Calculated Young's modulus and formation energy for crystals of space group R3m

This entry covers 9 crystals of space group R3m. Their Young's modulus and formation energy come from PET-MAD-S 1.6 calculations run in UPET 0.3.1.

<table>
<tr><th>crystal</th><th>Young's modulus (GPa)</th><th>formation energy (eV/atom)</th></tr>
<tr><td>SiSn3C</td><td>34.82</td><td>0.5902</td></tr>
<tr><td>MgSiAsP</td><td>60.54</td><td>−0.2285</td></tr>
<tr><td>GaCuTe2</td><td>59.34</td><td>−0.3037</td></tr>
<tr><td>Sn4Se7S</td><td>57.87</td><td>−0.4261</td></tr>
<tr><td>Al3GaSbAs3</td><td>91.42</td><td>−0.4617</td></tr>
<tr><td>ZrGe2N4</td><td>224.80</td><td>−0.4812</td></tr>
<tr><td>NaBiTeSe</td><td>46.72</td><td>−0.7507</td></tr>
<tr><td>ScAl2GaN4</td><td>390.57</td><td>−1.3006</td></tr>
<tr><td>LiCuBrF</td><td>20.18</td><td>−1.5564</td></tr>
</table>

Of all the crystals listed, SiSn3C comes out with the highest formation energy (0.5902 eV/atom), while LiCuBrF has the lowest (−1.5564 eV/atom). Sorting the crystals by Young's modulus does not bring any clear order into the formation energy.